**Calculated mean nearest-neighbour distance, formation energy and density of crystals of four elements**

Calculated with PBE in VASP 6.6.1, the mean nearest-neighbour distance, formation energy and density of 8 crystals of four elements are summarized in the following table. The column of mean atomic masses follows from the composition alone and required no calculation.

| crystal | structure | mean nearest-neighbour distance (Å) | formation energy (eV/atom) | mean atomic mass (u) | density (g/cm³) |
|---|---|---|---|---|---|
| Zr2HfGeO8 | P-4m2 | 2.0180 | -2.86 | 46.80 | 6.90 |
| InGaZnO4 | Imma | 2.0511 | -1.61 | 44.85 | 6.18 |
| KGdTeSe | R3m | 3.1007 | -1.58 | 100.73 | 5.01 |
| CaCd2PbO4 | P4/mmm | 2.3232 | -1.24 | 67.01 | 7.01 |
| In2Ag2SeS3 | C2 | 2.5398 | -0.43 | 77.57 | 4.94 |
| BaCaCd2Si2 | Pmm2 | 2.8747 | -0.27 | 76.40 | 4.55 |
| Mn2ZnCdTe4 | Pm | 2.7311 | -0.27 | 99.76 | 5.11 |
| Y2GaBBi4 | P3m1 | 2.7501 | 0.20 | 136.78 | 6.54 |

A higher formation energy is, for most entries, accompanied by a higher mean atomic mass. For BaCaCd2Si2 and KGdTeSe, the trend does not hold: the formation energy is -0.27 eV/atom for BaCaCd2Si2 and -1.58 eV/atom for KGdTeSe, whereas the mean atomic mass is 76.40 u and 100.73 u, respectively, so the mean atomic mass of BaCaCd2Si2 is lower.